Maximum shift of a host atom and outward shift of the neighbours, nitrogen vacancies

The table below holds maximum shift of a host atom and outward shift of the neighbours for 10 nitrogen vacancies. All values were calculated with PBEsol using Quantum ESPRESSO 7.5.

```
crystal,crystal structure,defect,max. shift of a host atom (Å),mean outward shift of neighbours (Å)
NbN,NiAs type,"N vacancy, cell of 35 atoms",0.0,0.00
Zr2Hf3N5,Immm,"N vacancy (site 2 of 3), cell of 29 atoms",0.0,0.04
Si3N4,P31c,"N vacancy (site 2 of 4), cell of 27 atoms",0.1,-0.08
YSc2N3,P4/mmm,"N vacancy (next to 4 Sc and 2 Y), cell of 47 atoms",0.1,0.09
ZrTiN2,Cmmm,"N vacancy (site 2 of 4), cell of 31 atoms",0.1,0.07
Sc4InN5,R-3m,"N vacancy (site 1 of 3), cell of 29 atoms",0.1,0.04
ScIn3N4,Pm-3m,"N vacancy (next to 4 In and 2 Sc), cell of 31 atoms",0.2,0.03
Si5GeN8,Pm,"N vacancy (site 3 of 8), cell of 27 atoms",0.4,-0.13
ScInPN,R3m,"N vacancy, cell of 27 atoms",0.6,0.14
B3PN2,Cm,"N vacancy (site 3 of 4), cell of 35 atoms",1.5,-0.35
```

In this set, maximum shift of a host atom does not follow outward shift of the neighbours in any clear way.